**The band gap, elastic constant C44 and elastic constant C12 of crystals of space group I4/mmm that contain oxygen**

For this exercise, the band gap, elastic constant C44 and elastic constant C12 of 6 crystals of space group I4/mmm that contain oxygen were calculated with PBEsol, using VASP 6.6.1, and collected in the table below.

| crystal | band gap (eV) | C44 (GPa) | C12 (GPa) |
|---|---|---|---|
| KAgO | 1.54 | 8.78 | 28.2 |
| Rb2Li2Br2O | 2.04 | 5.80 | 36.9 |
| Zr2HfO6 | 3.38 | 69.41 | 266.8 |
| InO | 0.53 | 22.13 | 104.4 |
| Mg3Pb2As2O2 | 0.00 | 42.38 | 65.4 |
| HfSn2O6 | 0.64 | 20.11 | 275.5 |

The elastic constant C44 did not follow the band gap in any clear way here. At one end of the range stood Zr2HfO6, with a band gap of 3.38 eV, the largest band gap in the table. At the other end stood Mg3Pb2As2O2, with 0.00 eV.